Defect formation energy and outward shift of the neighbours results for point defects in crystals that contain indium

The table below lists the defect formation energy and outward shift of the neighbours of 9 point defects in crystals that contain indium, calculated with PET-OMat-S+D3(BJ) in UPET.

\begin{tabular}{lrrrr}
\hline
crystal & crystal structure & defect & defect formation energy (eV) & mean outward shift of neighbours (Å) \\
\hline
AlIn5P6 & P-4m2 & Al-on-In antisite (site 3 of 3), cell of 24 atoms & -0.8 & -0.153 \\
GaInSeS & P-6m2 & Ga-on-In antisite, cell of 32 atoms & -0.2 & -0.147 \\
Al2GaInN4 & P-42m & In vacancy, cell of 31 atoms & 6.1 & 0.024 \\
Al3In2SbAs4 & R3m & Al-on-As antisite (site 3 of 4), cell of 30 atoms & 2.5 & 0.025 \\
Ga3InTe2Se2 & P3m1 & In-on-Te antisite (next to 3 Ga), cell of 32 atoms & 2.0 & -0.149 \\
Al2Ga3InN6 & Cm & N vacancy (next to 1 Al, 1 Ga and 2 In), cell of 35 atoms & 1.8 & -0.080 \\
GaInAsP & P3m1 & Ga-on-In antisite, cell of 36 atoms & -0.3 & -0.136 \\
Ga5InP6 & P3m1 & P-on-Ga antisite (site 4 of 5), cell of 36 atoms & 2.5 & -0.032 \\
YSc3In2N6 & Amm2 & N vacancy (next to 1 In and 5 Sc), cell of 23 atoms & 3.3 & 0.017 \\
\hline
\end{tabular}

Of all entries, the Al-on-As antisite in Al3In2SbAs4 had the largest outward shift of the neighbours (0.025 Å) and the Al-on-In antisite in AlIn5P6 the smallest (-0.153 Å). As a rule, where the outward shift of the neighbours was larger, the defect formation energy was higher too. The Ga-on-In antisite in GaInAsP and the In-on-Te antisite in Ga3InTe2Se2 went against this trend. The Ga-on-In antisite in GaInAsP had the larger outward shift of the neighbours of the two (-0.136 Å against -0.149 Å), yet its defect formation energy was lower: -0.3 eV against 2.0 eV. Of the entries, 3 contain nitrogen. Their mean outward shift of the neighbours was -0.013 Å, against -0.099 Å for the others. The defects were treated as neutral. Energies were referenced to exchange of atoms with the pure elements.